## Crystals that contain oxygen: density, maximum zone-centre phonon frequency without LO shift and mean nearest-neighbour distance

The entries in the table are the density, maximum zone-centre phonon frequency without LO shift and mean nearest-neighbour distance of 13 crystals that contain oxygen, computed with rigid-ion Morse in LAMMPS. Unlike the other columns, the mean atomic mass needs no calculation. It is fixed by the formula alone.

```
crystal,density (g/cm³),"max. phonon at Γ, no LO shift (cm⁻¹)",mean nearest-neighbour distance (Å),mean atomic mass (u)
GeO2 (P6_222),3.389,1048,1.71,34.88
TiGe2O6 (C222),3.001,1038,1.72,32.12
Si3SnO8 (Cmmm),4.983,996,1.83,27.58
Zr2GeSnO8 (I-4),6.300,877,1.91,41.81
Ti2Sn3O10 (P4_2/mnm),5.971,872,1.98,40.79
SrSc2SnO6 (R32),5.088,833,2.06,39.22
Li2ZrNiO4 (C2/m),4.656,786,2.06,28.47
Sc2ZnSnO6 (P-6m2),4.996,752,2.00,37.00
MgNiO2 (R-3m),5.102,706,2.10,28.75
Ca2ZnO3 (P-3m1),4.444,634,2.27,32.26
Ca2MgO3 (P-3m1),3.449,626,2.28,25.41
BaSr2O3 (P-3m1),5.486,454,2.61,60.09
CoO (rock salt),6.516,292,2.12,37.47
```

The highest density in the table belongs to CoO (6.516 g/cm³), the lowest to TiGe2O6 (3.001 g/cm³). If the crystals are compared in pairs, the one with the higher density mostly has the higher mean atomic mass too. The trend does not hold for Si3SnO8 and GeO2. With 4.983 g/cm³, Si3SnO8 has the higher density (against 3.389 g/cm³ for GeO2), but its mean atomic mass is lower: 27.58 u against 34.88 u. Why is GeO2 less dense than Si3SnO8 when its atoms are heavier? The volume per atom of GeO2 is 17.1 Å³, against 9.2 Å³ for Si3SnO8. Because density equals the mean atomic mass divided by the volume per atom, the extra room taken by each atom of GeO2 accounts for its lower density. One more exception involves CoO and BaSr2O3. If we compare the two, the density of CoO is higher, 6.516 g/cm³ against 5.486 g/cm³. Its mean atomic mass, however, is lower: 37.47 u for CoO and 60.09 u for BaSr2O3. We find BaSr2O3 to be less dense than CoO even though its atoms are heavier. Each atom of BaSr2O3 occupies more room (18.2 Å³ against 9.5 Å³), and since density is the mean atomic mass over the volume per atom, this is enough to explain the result. Averaged over the 5 crystals that contain tin, the density is 5.468 g/cm³. For the remaining crystals the mean is 4.505 g/cm³.